Each row of the table corresponds to one of 9 films with (11-20) faces and gives its ionisation energy, electron affinity and minimum direct gap. The values were calculated with LAK using VASP 6.6.1. The calculations start from crystal structures that had previously been relaxed with PBEsol.

```
crystal          crystal structure    film  ionisation energy (eV)  electron affinity (eV)  minimum direct gap (eV)
ZnHg4Se5(11-20)                R3m   8.5 Å                    5.59                   4.481                     1.11
LiCoO2(11-20)                 R-3m   7.0 Å                    4.77                   4.393                     0.45
InAgO2(11-20)                 R-3m   8.2 Å                    5.21                   4.332                     0.88
In5SbAs4(11-20)                R3m   8.7 Å                    5.07                   3.820                     1.25
Ge2SnS3(11-20)                P3m1   7.7 Å                    4.87                   3.645                     1.27
CdPbTeSe(11-20)               P3m1   6.9 Å                    5.13                   3.225                     2.13
AlN(11-20)                wurtzite   9.3 Å                    6.12                   2.570                     3.55
CsInO2(11-20)             P6_3/mmc   5.1 Å                    3.99                   1.922                     2.16
Cs2BrCl(11-20)                R-3m  10.0 Å                    5.69                   1.137                     4.55
```

The minimum direct gap is largest for Cs2BrCl(11-20), with 4.55 eV, and smallest for LiCoO2(11-20), with 0.45 eV. A larger minimum direct gap mostly goes together with a smaller electron affinity in this set, with some exceptions. An example that runs the other way is ZnHg4Se5(11-20), whose minimum direct gap of 1.11 eV is larger than the 0.45 eV of LiCoO2(11-20), while its electron affinity, 4.481 eV, is larger than the 4.393 eV found for LiCoO2(11-20). Averaged over the 3 crystals that contain oxygen, the minimum direct gap is 1.16 eV. For the remaining crystals the mean is 2.31 eV.